**Crystals that contain magnesium: mean nearest-neighbour distance, formation energy and minimum direct gap**

Values: mean nearest-neighbour distance, formation energy and minimum direct gap of 8 crystals that contain magnesium, obtained from r2SCAN calculations run in VASP. The mean atomic mass is not a calculated result but follows from the formula.

| crystal | structure | mean nearest-neighbour distance (Å) | formation energy (eV/atom) | minimum direct gap (eV) | mean atomic mass (u) |
|---|---|---|---|---|---|
| Mg2SnO4 | I-42d | 1.9610 | -2.3959 | 2.751 | 33 |
| MgZn3O4 | R3m | 1.9705 | -1.9661 | 1.555 | 36 |
| BaMgTe2O7 | Ama2 | 1.9894 | -2.0255 | 2.731 | 48 |
| MgSc2N2F2 | F-43m | 2.0515 | -2.4921 | 2.704 | 26 |
| Mg2ScNbO6 | P4/mmm | 2.0702 | -2.6696 | 2.420 | 28 |
| MgZn4CdO6 | P2/m | 2.1364 | -1.7080 | 1.646 | 41 |
| CsMgF3 | cubic perovskite | 2.2663 | -3.4816 | 7.983 | 43 |
| Mg3AsP | Cmme | 2.6055 | -0.6216 | 1.022 | 36 |

The minimum direct gap mostly falls as the formation energy rises: a higher formation energy tends to come with a smaller minimum direct gap. Compare Mg2SnO4 and Mg2ScNbO6: the formation energy is -2.3959 eV/atom against -2.6696 eV/atom, so higher for Mg2SnO4, but the minimum direct gap of Mg2SnO4, 2.751 eV, is larger than the 2.420 eV of Mg2ScNbO6. The minimum direct gap ranges from 1.022 eV for Mg3AsP to 7.983 eV for CsMgF3.